**Results for point defects in crystals that contain phosphorus: defect formation energy and outward shift of the neighbours**

We report the defect formation energy and outward shift of the neighbours of 14 point defects in crystals that contain phosphorus. All values were computed with PET-OMat-S+D3(BJ) in UPET.

| crystal | crystal structure | defect | defect formation energy (eV) | mean outward shift of neighbours (Å) |
|---|---|---|---|---|
| AlB2P3 | P3m1 | Al vacancy, cell of 23 atoms | 1.22 | -0.342 |
| Ga5SbAsP3 | R3m | P vacancy (site 3 of 3), cell of 29 atoms | 3.08 | -0.262 |
| GaP | zinc blende | P vacancy, cell of 31 atoms | 3.27 | -0.186 |
| GaAlP2 | P3m1 | Al vacancy, cell of 35 atoms | 5.05 | -0.184 |
| AlIn5P6 | P-4m2 | Al-on-In antisite (site 3 of 3), cell of 24 atoms | -0.75 | -0.153 |
| AlBPN | P-6m2 | B-on-P antisite, cell of 36 atoms | 1.61 | -0.151 |
| GaInP2 | P3m1 | P-on-In antisite, cell of 36 atoms | 1.61 | -0.134 |
| AlGa4In3P8 | Pm | Ga-on-In antisite (site 1 of 3), cell of 32 atoms | -0.48 | -0.134 |
| AlGa2P3 | P3m1 | P-on-Ga antisite (site 1 of 2), cell of 24 atoms | 2.40 | -0.033 |
| LiHgP | R3m | Hg vacancy, +3% biaxial strain in the (111) plane, cell of 23 atoms | 1.70 | -0.005 |
| GaIn4P5 | R3m | Ga-on-P antisite (site 2 of 5), cell of 30 atoms | 2.10 | 0.069 |
| Ga2AsP | R3m | As-on-Ga antisite (next to 3 As and 1 P), cell of 28 atoms | 2.22 | 0.115 |
| AlGa3P4 | P-43m | Al-on-P antisite, cell of 32 atoms | 3.41 | 0.128 |
| In5As2P2N | R3m | In-on-As antisite (site 2 of 2), cell of 30 atoms | 1.82 | 0.128 |

In this set, the defect formation energy does not follow the outward shift of the neighbours in any clear way.

Each defect is neutral. Its energy is computed for atoms exchanged with the pure elements.